For 10 crystals that contain gallium, the minimum direct gaps were calculated at the LDA level in CP2K. The results are tabulated below. The geometries used were taken from prior relaxations with PBEsol. The mean atomic mass listed was obtained from the formula of each crystal.

| crystal | structure | minimum direct gap (eV) | mean atomic mass (u) |
|---|---|---|---|
| Al3GaAsP3 | R3m | 1.58 | 39.81 |
| Ga3In2N5 | R3m | 0.23 | 50.88 |
| Ga5InP6 | Pmm2 | 1.21 | 54.11 |
| Al2Ga3Sb3As2 | Cm | 0.27 | 77.83 |
| Ga2O3 | Ia-3 | 2.46 | 37.49 |
| GaPN2O | Cm | 3.62 | 28.94 |
| Y4AlGa3N8 | P3m1 | 1.32 | 43.99 |
| Ga3AlAs4 | Pmm2 | 0.61 | 66.98 |
| GaInP2 | R3m | 0.50 | 61.62 |
| Al7GaP8 | R3m | 2.03 | 31.65 |

As a rule, where the minimum direct gap was larger, the mean atomic mass was lower. Ga3AlAs4 and Ga3In2N5 went against this trend. Ga3AlAs4 had the larger minimum direct gap of the two (0.61 eV against 0.23 eV), yet its mean atomic mass was higher: 66.98 u against 50.88 u.